# A table of defect formation energy and gap between filled and empty levels for point defects in crystals that contain aluminium

Consider the 10 point defects in crystals that contain aluminium in the table below, whose defect formation energy and gap between filled and empty levels have been obtained from PBE calculations run in Quantum ESPRESSO.

| crystal | crystal structure | defect | defect formation energy (eV) | gap between filled and empty levels (eV) |
|---|---|---|---|---|
| AlInO3 | R32 | In-on-Al antisite, cell of 40 atoms | 3.611 | 2.26 |
| Al5Ga3As8 | P3m1 | Ga-on-Al antisite (site 5 of 5), cell of 48 atoms | 0.305 | 0.80 |
| AlGa2As3 | Imm2 | Al-on-Ga antisite, cell of 30 atoms | -0.277 | 0.72 |
| AlGa2As2P | Imm2 | P-on-Ga antisite, cell of 30 atoms | 2.430 | 0.35 |
| AlF3 | Cmcm | Al vacancy (site 2 of 2), cell of 23 atoms | 3.384 | 0.03 |
| Al3InP4 | Amm2 | P-on-In antisite, cell of 32 atoms | 1.929 | 0.03 |
| Al2GaAs2P | P3m1 | Cu interstitial, cell of 25 atoms | 1.916 | 0.00 |
| Al2Ga3InP6 | Cm | P vacancy (site 6 of 6), cell of 23 atoms | 3.326 | 0.00 |
| Al2O3 | C2/m | Li interstitial, cell of 31 atoms | 3.179 | 0.00 |
| LaAlO3 | Imma | H interstitial, cell of 41 atoms | 3.489 | 0.00 |

Sorting the crystals by defect formation energy leaves the gap between filled and empty levels scattered, so within this table the two are not clearly related.

All defects considered here are neutral, and their energies are given for atoms exchanged with the pure elements.